This table holds calculated minimum direct gaps for 12 crystals of space group C2/c. The method was HSE06@PBE, run in GPAW 26.7.0. The structures were relaxed beforehand with PBE. Unlike the other values, the mean atomic mass is simply worked out from the formula.

```
crystal    minimum direct gap (eV)  mean atomic mass (u)
SiO2                          7.42                  20.0
CO2                           9.45                  14.7
BaC2                          3.38                  53.8
Cs4SnO4                       3.89                  79.4
CaAg2O2                       2.44                  57.6
K3GaP2                        2.07                  41.5
GaAuS3                        1.24                  72.6
Mg3Al2N4                      3.90                  20.3
Ag2PbO2                       2.70                  91.0
SnO2                          2.47                  50.2
NaGaSi2O6                     6.02                  24.5
GeO2                          5.22                  34.9
```

Here mean atomic mass and minimum direct gap mostly move in opposite directions. A higher mean atomic mass usually comes with a smaller minimum direct gap. Cs4SnO4 and K3GaP2 break the pattern. With 79.4 u against 41.5 u, Cs4SnO4 has the higher mean atomic mass. Its minimum direct gap of 3.89 eV is larger than the 2.07 eV of K3GaP2. SiO2 has a mean atomic mass of 20.0 u, and Mg3Al2N4 one of 20.3 u. That is nearly the same. Yet the minimum direct gap is 7.42 eV for SiO2 and 3.90 eV for Mg3Al2N4.